### Crystals that contain selenium: calculated density and mean nearest-neighbour distance

This entry collects density and mean nearest-neighbour distance for 15 crystals that contain selenium. The values come from PW91 calculations carried out in GPAW 26.7.0.

```
crystal,structure,density (g/cm³),mean nearest-neighbour distance (Å)
PbSe,rock salt,8.0,3.10
Pb4Te3Se,Pm-3m,7.9,3.24
Pb2TeSe,P4/mmm,7.9,3.19
AgBiSe2,P4/mmm,7.8,2.88
ZnSe,rock salt,6.2,2.68
InCuSe2,I-42d,5.5,2.50
Ni2SeS,P3m1,5.4,2.21
CdSe,wurtzite,5.4,2.67
ZnSe,wurtzite,5.1,2.48
LiSbSe2,P2_1/m,4.8,2.66
AlGaSe3,Cm,4.8,2.47
NaLiCu2Se2,P4mm,4.8,2.65
ZnBeSe2,P3m1,4.7,2.31
Zn2SeS,R3m,4.6,2.38
LiAsSe2,Cc,4.4,2.49
```

- The density ranges from 4.4 g/cm³ for LiAsSe2 to 8.0 g/cm³ for PbSe.
- As a rule, though not always, a higher density comes with a larger mean nearest-neighbour distance.
- The tendency does not hold for Ni2SeS and LiAsSe2. Although Ni2SeS has a higher density (5.4 g/cm³, against 4.4 g/cm³ for LiAsSe2), its mean nearest-neighbour distance of 2.21 Å is smaller than the 2.49 Å of LiAsSe2.
- Averaged over the 3 crystals that contain lead, the density is 7.9 g/cm³, compared with 5.3 g/cm³ for the others.